# Table of band gap, ionisation energy and electron affinity for films with (001) faces

We calculated the band gap, ionisation energy and electron affinity of 8 films with (001) faces with WC in GPAW 26.7.0. The results are collected in the table. The geometries were taken from an earlier relaxation with PBEsol.

```
crystal     crystal structure             film  band gap (eV)  ionisation energy (eV)  electron affinity (eV)
MnF2(001)              rutile            8.3 Å           1.27                   4.144                   2.871
Si(001)               diamond  9.5 Å, H-capped           1.27                   5.013                   3.743
ZnO(001)            rock salt           10.7 Å           0.78                   5.175                   4.396
MgS(001)            rock salt           12.9 Å           2.76                   5.498                   2.734
KF(001)             rock salt           21.3 Å           5.38                   6.053                   0.673
GaCl2(001)               Pnna            9.5 Å           3.80                   6.762                   2.957
YNbO4(001)               P2/c            5.3 Å           4.10                   7.264                   3.163
SiO2(001)            P4_12_12            5.3 Å           3.41                   7.772                   4.364
```

The ionisation energy and the band gap tend to rise together: a higher ionisation energy usually comes with a larger band gap. The tendency fails for SiO2(001) and KF(001). Although SiO2(001) has the higher ionisation energy, 7.772 eV against 6.053 eV, its band gap of 3.41 eV is smaller than the 5.38 eV of KF(001). The band gap ranges from 0.78 eV for ZnO(001) to 5.38 eV for KF(001).